### Crystals of two elements compared by elastic constant C11 and elastic constant C12

I calculated the elastic constant C11 and elastic constant C12 for 12 crystals of two elements with GFN1-xTB, using tblite 0.8.0, and put the results in the table below.

```
crystal             C11 (GPa)  C12 (GPa)
GeSn4 (R-3m)               86         46
CuBr (zinc blende)         60         47
Si3Sn (R3m)               118         50
Ge3Sn (P-6m2)              98         51
Ge3C (P-6m2)               83         68
BP (R-3m)                 326         73
Ge3C (P-3m1)              134         95
V2C (Fd-3m)               176        101
TiIr7 (Fm-3m)             332        122
SiC7 (P3m1)               842        143
CoSi2 (fluorite)          215        153
Ti2C (Fd-3m)              305        159
```

Crystals with a higher elastic constant C12 mostly have a higher elastic constant C11 as well, though not in every case. A case that breaks the pattern is Ge3C (P-6m2). Its elastic constant C12 is higher than that of Si3Sn (68 GPa vs. 50 GPa), and still its elastic constant C11 is lower, 83 GPa against 118 GPa for Si3Sn. Of all the crystals listed, Ti2C has the highest elastic constant C12 and GeSn4 the lowest elastic constant C12: 159 GPa and 46 GPa, respectively. Taking the 3 crystals that contain tin as one group, their mean elastic constant C12 is 49 GPa, while the other crystals average 107 GPa.